# Calculated density of states near the Fermi level, volume per atom, degree of spin polarisation near the Fermi level and net spin moment per atom of crystals of space group P-62m

Each of the 11 crystals of space group P-62m below appears with its density of states near the Fermi level, volume per atom, degree of spin polarisation near the Fermi level and net spin moment per atom, computed with PBEsol in VASP.

```
crystal  DOS within 0.2 eV of the Fermi level (states/eV per atom)  volume per atom (Å³)  degree of spin polarisation (%)  net moment per atom (μB)
Sc3TiO6                                                        0.5                13.921                               53                      0.06
La3TiO6                                                        0.4                19.801                               75                      0.07
Y3TiO6                                                         0.5                16.797                               70                      0.08
TiTlNi                                                         0.7                15.911                               29                      0.13
TaMnSi                                                         0.6                13.330                               40                      0.21
Ta2CrN3                                                        0.3                10.620                               61                      0.25
Y3CoO6                                                         0.6                16.477                               89                      0.33
MnCuP                                                          0.7                11.353                               41                      0.50
Co2Si                                                          0.9                10.876                               46                      0.53
MnPdSi                                                         0.7                13.207                               24                      0.85
MnFeP                                                          0.7                11.103                               46                      1.34
```

The net spin moment per atom ranges from 0.06 μB for Sc3TiO6 to 1.34 μB for MnFeP. In general, a larger net spin moment per atom goes with a higher density of states near the Fermi level in this table, though not in every case. For Y3CoO6 and TiTlNi, the tendency is reversed. Although Y3CoO6 has the larger net spin moment per atom (0.33 μB against 0.13 μB), its density of states near the Fermi level of 0.6 states/eV per atom is lower than that of TiTlNi, 0.7 states/eV per atom. Replacing one element by the next heavier member of its group does not move the net spin moment per atom consistently one way: Sc3TiO6 0.06 μB, Y3TiO6 0.08 μB, La3TiO6 0.07 μB. A mean net spin moment per atom of 0.72 μB holds for the 4 crystals that contain manganese, against 0.21 μB for all others.